### Distance to the site's neighbours and change in volume per atom of antimony-doped crystals that contain germanium

This screening covered 6 antimony-doped crystals that contain germanium. Their distance to the site's neighbours and change in volume per atom were computed with rev-vdW-DF2 in CP2K 2026.2 and are collected in the table.

| crystal | crystal structure | defect | mean distance to neighbours (Å) | change in volume (%) |
|---|---|---|---|---|
| Si3Ge5Sn2 | C2 | Sb-doped, cell of 30 atoms | 2.710 | 3.503 |
| Co4SiGe3 | R3 | Sb-doped, cell of 32 atoms | 2.758 | 3.249 |
| Ge | P6_3/mmc | Sb-doped, cell of 32 atoms | 2.686 | 2.277 |
| SiGe | Pmma | Sb-doped, cell of 32 atoms | 2.649 | 2.125 |
| LaIrGe3 | I4mm | Sb-doped, cell of 25 atoms | 2.581 | 1.989 |
| Si7Ge3 | R3m | Sb-doped, cell of 30 atoms | 2.621 | 1.512 |

Crystals with a larger distance to the site's neighbours tend to have a larger change in volume per atom as well, though not without exceptions. The trend has exceptions. Sb-doped Co4SiGe3 has a larger distance to the site's neighbours than Sb-doped Si3Ge5Sn2 (2.758 Å against 2.710 Å), yet its change in volume per atom, 3.249 %, is smaller than that of Sb-doped Si3Ge5Sn2, 3.503 %. Sb-doped Co4SiGe3 has the largest distance to the site's neighbours in the set, at 2.758 Å, while the smallest distance to the site's neighbours belongs to Sb-doped LaIrGe3, at 2.581 Å.